### Calculated density and volume per atom of crystals that contain boron

This report covers 11 crystals that contain boron. Their density and volume per atom were obtained from PBE calculations carried out in the unnamed plane-wave code and are given in the following table. The mean atomic mass listed in the table is not a result of the calculations but follows directly from the chemical formula.

```
crystal         structure  density (g/cm³)  volume per atom (Å³)  mean atomic mass (u)
HfB3           Cu3Au type              9.0                   9.8                 52.73
HfB3N              Pmc2_1              7.6                   9.9                 44.99
PdB3                Fm-3m              6.4                   9.0                 34.71
Ga2B3                R-3m              5.4                  10.6                 34.38
B12Bi               Fm-3m              5.1                   8.5                 26.05
B3As4              P6_3/m              4.6                  17.0                 47.45
Al4B3Sb                P1              3.7                  14.9                 32.76
CaYB2                Cmmm              2.3                  27.7                 37.65
LiBC3    cubic perovskite              2.2                   8.0                 10.76
B2F          antifluorite              1.8                  12.5                 13.54
Na3B               I4/mmm              1.5                  21.4                 19.95
```

The values of density are bounded by those of HfB3 and Na3B, at 9.0 g/cm³ and 1.5 g/cm³ respectively. The table shows a tendency for mean atomic mass and density to increase together, though not without exceptions. This does not hold for B3As4 and PdB3. The mean atomic mass is 47.45 u for B3As4 and 34.71 u for PdB3, while the density is 4.6 g/cm³ and 6.4 g/cm³, so the density of B3As4 is lower. The lower density of B3As4 relative to PdB3, despite its heavier atoms, is explained by its volume per atom of 17.0 Å³, compared with 9.0 Å³ for PdB3.